# Calculated values of formation energy and lattice parameter a for crystals of space group P2_1/c

The table collects the calculated formation energy and lattice parameter a of 6 crystals of space group P2_1/c, obtained with HSE06 as implemented in VASP.

```json
[
  {"crystal": "AgPbAsS3", "formation energy (eV/atom)": -0.302, "a (Å)": 6.00},
  {"crystal": "MgAs2P2", "formation energy (eV/atom)": -0.310, "a (Å)": 5.29},
  {"crystal": "MgAs4", "formation energy (eV/atom)": -0.311, "a (Å)": 5.37},
  {"crystal": "MgP4", "formation energy (eV/atom)": -0.380, "a (Å)": 5.16},
  {"crystal": "TaNO", "formation energy (eV/atom)": -2.064, "a (Å)": 4.97},
  {"crystal": "HfO2", "formation energy (eV/atom)": -3.757, "a (Å)": 5.10}
]
```

The largest lattice parameter a in the table is found for AgPbAsS3 (6.00 Å), and the smallest lattice parameter a for TaNO (4.97 Å). Crystals with a higher formation energy tend to have a larger lattice parameter a as well. The tendency does not hold for MgAs2P2 and MgAs4. With a formation energy of -0.310 eV/atom, MgAs2P2 exceeds MgAs4 (-0.311 eV/atom), but its lattice parameter a, 5.29 Å, is smaller than that of MgAs4, 5.37 Å. Averaged over the 3 crystals that contain arsenic, the lattice parameter a is 5.55 Å. For the other crystals, the average is 5.08 Å.